## Maximum atomic spin moment and band gap on the k-point mesh across a set of crystals that contain chromium

VASP was used with r2SCAN to calculate maximum atomic spin moment and band gap on the k-point mesh. The calculations cover 14 crystals that contain chromium. The table below gives the results. The structures used here come from a prior relaxation with PBE+U. A gap below 0.1 eV counts as zero. The mean atomic mass is fixed by the composition. The calculations play no part in it.

```json
[
  {"crystal": "Li5CrAg3O6", "structure": "P6_3cm", "max. spin moment of an atom (μB)": 1.86, "mean atomic mass (u)": 34, "gap on the k-point mesh (eV)": 0.96},
  {"crystal": "CsCrTlO3", "structure": "Cmcm", "max. spin moment of an atom (μB)": 1.93, "mean atomic mass (u)": 73, "gap on the k-point mesh (eV)": 0.24},
  {"crystal": "Cs2Cr4O9", "structure": "P4_2/m", "max. spin moment of an atom (μB)": 2.02, "mean atomic mass (u)": 41, "gap on the k-point mesh (eV)": 0.41},
  {"crystal": "K3Cr2O2F7", "structure": "C2/c", "max. spin moment of an atom (μB)": 2.07, "mean atomic mass (u)": 28, "gap on the k-point mesh (eV)": 0.64},
  {"crystal": "Sr4ZrCr3O12", "structure": "Cmmm", "max. spin moment of an atom (μB)": 2.08, "mean atomic mass (u)": 39, "gap on the k-point mesh (eV)": 0.00},
  {"crystal": "Ba2CrOF6", "structure": "Cc", "max. spin moment of an atom (μB)": 2.23, "mean atomic mass (u)": 46, "gap on the k-point mesh (eV)": 0.33},
  {"crystal": "CsTaCr3O9", "structure": "Pmn2_1", "max. spin moment of an atom (μB)": 2.37, "mean atomic mass (u)": 44, "gap on the k-point mesh (eV)": 0.00},
  {"crystal": "Li3Ti4Cr2O13", "structure": "C2/m", "max. spin moment of an atom (μB)": 2.49, "mean atomic mass (u)": 24, "gap on the k-point mesh (eV)": 0.00},
  {"crystal": "Ba2VCrO5", "structure": "Cc", "max. spin moment of an atom (μB)": 2.68, "mean atomic mass (u)": 51, "gap on the k-point mesh (eV)": 0.40},
  {"crystal": "SrCr2O4", "structure": "Pmn2_1", "max. spin moment of an atom (μB)": 2.85, "mean atomic mass (u)": 37, "gap on the k-point mesh (eV)": 2.66},
  {"crystal": "LaCr3CdO7", "structure": "Cmm2", "max. spin moment of an atom (μB)": 2.86, "mean atomic mass (u)": 43, "gap on the k-point mesh (eV)": 0.40},
  {"crystal": "Cr3Sn2O9", "structure": "Cc", "max. spin moment of an atom (μB)": 2.88, "mean atomic mass (u)": 38, "gap on the k-point mesh (eV)": 0.43},
  {"crystal": "KCrIn2F10", "structure": "Pmma", "max. spin moment of an atom (μB)": 2.88, "mean atomic mass (u)": 36, "gap on the k-point mesh (eV)": 2.65},
  {"crystal": "Cr2Cd2O5", "structure": "Ima2", "max. spin moment of an atom (μB)": 2.92, "mean atomic mass (u)": 45, "gap on the k-point mesh (eV)": 0.11}
]
```

The largest maximum atomic spin moment in the table is that of Cr2Cd2O5, 2.92 μB. The smallest is that of Li5CrAg3O6, 1.86 μB. In this table, the band gap on the k-point mesh and the maximum atomic spin moment show no clear relation. The mean maximum atomic spin moment is 2.11 μB for the 3 crystals that contain caesium and 2.53 μB for all others.

These calculations do not show whether all of the crystals can be made. Some of them exist only on paper.